## Calculated density, density of states near the Fermi level, volume per atom and formation energy for crystals that contain molybdenum

This page collects calculated values of density, density of states near the Fermi level, volume per atom and formation energy for 18 crystals that contain molybdenum. All calculations were carried out in VASP with PBEsol.

| crystal | structure | density (g/cm³) | DOS within 0.2 eV of the Fermi level (states/eV per atom) | volume per atom (Å³) | formation energy (eV/atom) |
|---|---|---|---|---|---|
| K2TiMoO6 | P4/mmm | 4.4 | 0.09 | 12.0 | −2.3746 |
| TiMoSiC | R3m | 6.0 | 0.78 | 12.8 | −0.4910 |
| Y2MoN2O2 | P-6m2 | 5.9 | 0.29 | 13.3 | −1.9013 |
| V2NiMoSi2 | R3m | 6.3 | 1.08 | 13.7 | −0.1454 |
| CuRuMo2 | P4mm | 10.6 | 1.01 | 14.0 | 0.2265 |
| Ti3MoSi4 | Pmmm | 5.2 | 0.60 | 14.1 | −0.5126 |
| TaW2MoP4 | Cm | 11.0 | 0.43 | 14.5 | −0.6788 |
| Ti4MoAs4C | P3m1 | 6.7 | 0.94 | 14.9 | −0.5812 |
| Ti3MoSi2Ge2 | Pmm2 | 6.1 | 0.51 | 15.0 | −0.4620 |
| WMo7 | P2/m | 11.5 | 0.63 | 15.4 | −0.0032 |
| HfCrMo2 | P2/m | 11.4 | 0.85 | 15.4 | 0.1227 |
| Al7Mo | Pm-3 | 3.8 | 0.26 | 15.8 | −0.1529 |
| ZrMoP2 | Imm2 | 6.5 | 0.28 | 16.0 | −1.0262 |
| Ta3Mo2 | I4/mmm | 14.7 | 0.88 | 16.6 | −0.1657 |
| HfTa2NbMo4 | P4/mmm | 12.7 | 0.90 | 16.6 | −0.1240 |
| Ta2Mo | P-3m1 | 15.1 | 0.91 | 16.8 | −0.0956 |
| RhMo2 | fluorite | 9.4 | 1.12 | 17.3 | 0.8067 |
| Ca2FeMoSi2 | P-4m2 | 4.1 | 0.68 | 19.4 | −0.3366 |

A higher formation energy usually goes with a higher density of states near the Fermi level in this table. WMo7 and Ti4MoAs4C run counter to this tendency. WMo7 has the higher formation energy of the two, −0.0032 eV/atom against −0.5812 eV/atom, but a lower density of states near the Fermi level, 0.63 states/eV per atom against 0.94 states/eV per atom. The formation energies range from −2.3746 eV/atom for K2TiMoO6 to 0.8067 eV/atom for RhMo2.